# Effective electron mass, volume per atom, band gap and density across crystals that contain carbon

So we have 6 crystals that contain carbon. For each, the table shows the effective electron mass, volume per atom, band gap and density, calculated with revPBE. The code was GPAW.

```
crystal    structure  electron mass (mₑ)  volume per atom (Å³)  band gap (eV)  density (g/cm³)
SiC      zinc blende                0.29                10.684            1.4              3.1
SiC           P6_3mc                0.35                10.666            2.2              3.1
SnC      zinc blende                0.05                16.645            0.5              6.5
HfSiC2          P3m1                0.38                13.568            1.2              7.1
ScAuC         P6_3mc                0.40                15.727            0.4              8.9
HfC      zinc blende                0.46                16.375            0.3              9.7
```

The effective electron mass runs from 0.05 mₑ for SnC up to 0.46 mₑ for HfC. Put the effective electron mass next to the density. Mostly, when one goes up, so does the other. Here's an exception. The effective electron mass of SiC (P6_3mc), 0.35 mₑ, is larger than the 0.05 mₑ of SnC. Even so, the density of SiC (P6_3mc) is lower: 3.1 g/cm³, where SnC has 6.5 g/cm³.

Measured band gaps are usually larger than those from revPBE.